Consider the following 17 films that contain oxygen. Their mean nearest-neighbour distance and band gap were calculated using the unnamed code at the PBE level, and the results are given in the table.

| crystal | crystal structure | film | mean nearest-neighbour distance (Å) | band gap (eV) |
|---|---|---|---|---|
| BaSr2PbO4(11-20) | – | 8 Å, Pb at the surface | 2.3262 | 2.620 |
| Ca2PbO4(010) | Pbam | 5.0 Å | 2.1937 | 1.766 |
| BaSr2MgO4(11-20) | – | 8 Å, Mg at the surface | 2.1918 | 1.652 |
| ZnCdO2(110) | P4/mmm | 6.9 Å | 2.1893 | 0.000 |
| YTaPb2O6(010) | Amm2 | 6.2 Å | 2.0654 | 3.308 |
| Sn3PbO8(010) | Cmmm | 3.5 Å | 2.0545 | 0.000 |
| HfSnO4(010) | Cmmm | 6.9 Å | 2.0093 | 2.596 |
| SnO2(0001) | P3_121 | 6.4 Å | 1.9999 | 1.461 |
| In2WO6(001) | P4_2/mnm | 19.3 Å | 1.9814 | 1.317 |
| MgZn2O3(010) | Cmc2_1 | 17.0 Å | 1.9565 | 1.615 |
| MgZn3Cd2O6(100) | C2 | 5.1 Å | 1.9508 | 1.324 |
| TaInO4(001) | P2/c | 7.8 Å | 1.9463 | 2.467 |
| YAlO3(11-20) | R-3c | 5.3 Å | 1.9272 | 3.926 |
| LaInCu2O4(010) | C2/m | 7.3 Å | 1.9212 | 1.337 |
| AlInO3(11-20) | R3m | 6.6 Å | 1.8919 | 1.567 |
| MgWO4(010) | P2/c | 17.3 Å | 1.8759 | 3.424 |
| KCaCO3F(11-20) | P-6m2 | 5.2 Å | 1.7944 | 3.840 |

No clear tendency links the mean nearest-neighbour distances to the band gaps of these crystals. A near match in mean nearest-neighbour distance between BaSr2MgO4(11-20) and ZnCdO2(110) (2.1918 Å against 2.1893 Å) does not carry over to the band gap, which is 1.652 eV for BaSr2MgO4(11-20) and 0.000 eV for ZnCdO2(110).